Unnamed-code calculations with PBEsol gave the elastic constant C44, transverse speed of sound, band gap and longitudinal speed of sound of the 6 crystals with the cubic perovskite structure set out in the table.

| crystal | C44 (GPa) | transverse speed of sound (km/s) | band gap (eV) | longitudinal speed of sound (km/s) |
|---|---|---|---|---|
| KTaO3 | 100 | 4.3 | 2.14 | 7.30 |
| NaTaO3 | 80 | 4.1 | 2.29 | 7.29 |
| LiTaO3 | 70 | 4.1 | 2.34 | 7.40 |
| TaAgO3 | 58 | 3.2 | 1.62 | 6.16 |
| BaTiS3 | 40 | 3.1 | 0.00 | 5.62 |
| BaTiSe3 | 28 | 2.3 | 0.00 | 4.34 |

With just one element replaced by the next in its group, the band gap goes down step by step: LiTaO3 2.34 eV, NaTaO3 2.29 eV, KTaO3 2.14 eV. Band gap and longitudinal speed of sound broadly go together here: a larger band gap usually comes with a higher longitudinal speed of sound. It does not hold for NaTaO3 against KTaO3: band gap 2.29 eV against 2.14 eV, but longitudinal speed of sound 7.29 km/s against 7.30 km/s, so the longitudinal speed of sound of NaTaO3 is lower.